Band gap, mean nearest-neighbour distance and formation energy across crystals with the cubic perovskite structure

We report band gap, mean nearest-neighbour distance and formation energy of 15 crystals with the cubic perovskite structure, all computed with PBE+D3(BJ) using VASP.

```
crystal,band gap (eV),mean nearest-neighbour distance (Å),formation energy (eV/atom)
CsHgBr3,0.000,3.0353,-1.2089
MgAgF3,2.065,2.1329,-2.5073
AlInO3,0.000,1.9987,-1.9375
CsTlF3,0.000,2.5755,-2.2370
CsPbCl3,2.052,3.0634,-1.6475
KMgF3,7.179,2.1702,-3.3701
LiMgF3,5.962,2.0980,-3.1409
CsPbI3,1.336,3.4101,-1.2588
CsTlI3,0.000,3.3434,-1.1219
CsTlCl3,0.000,2.9893,-1.4261
CsCaBr3,4.521,3.0758,-2.2287
AlBiO3,1.593,2.0389,-2.1402
NaMgF3,6.065,2.1168,-3.2602
CsCdBr3,0.784,3.0009,-1.4587
CsTlBr3,0.000,3.1341,-1.3193
```

CsPbI3 has the largest mean nearest-neighbour distance (3.4101 Å), AlInO3 the smallest (1.9987 Å). Crystals with a larger mean nearest-neighbour distance mostly have a higher formation energy as well. One departure: KMgF3 exceeds AlInO3 in mean nearest-neighbour distance (2.1702 Å against 1.9987 Å), while its formation energy of -3.3701 eV/atom is lower than the -1.9375 eV/atom of AlInO3. CsCaBr3 likewise departs from the trend relative to CsTlCl3, combining a larger mean nearest-neighbour distance (3.0758 Å vs. 2.9893 Å) with a lower formation energy (-2.2287 eV/atom vs. -1.4261 eV/atom). In the series LiMgF3 2.0980 Å, NaMgF3 2.1168 Å, KMgF3 2.1702 Å, the mean nearest-neighbour distance increases steadily. For CsHgBr3 and CsCaBr3, the mean nearest-neighbour distances are close (3.0353 Å, 3.0758 Å), the formation energies distinctly apart (-1.2089 eV/atom, -2.2287 eV/atom).